We report the Debye temperature and Poisson's ratio of 8 crystals of three elements. Each value was calculated with PBE, as implemented in Quantum ESPRESSO.

```
crystal         structure  elastic Debye temperature (K)  Poisson's ratio
InBiN2             P4/mmm                            365            0.272
La4PS3              Pm-3m                            315            0.269
ZnCdO2              P-4m2                            289            0.389
LiAgF2               P3m1                            242            0.358
SrSnO3   cubic perovskite                            523            0.239
Sr2NF                R-3m                            331            0.252
Y2PN               P4/mmm                            493            0.204
Ta2OsMo           Heusler                            374            0.284
```

A higher Debye temperature is, in most cases, accompanied by a lower Poisson's ratio. Compared with La4PS3, Ta2OsMo has a higher Debye temperature (374 K against 315 K) but a higher Poisson's ratio (0.284 against 0.269), contrary to the trend. SrSnO3 has the highest Debye temperature in the table, and LiAgF2 has the lowest Debye temperature.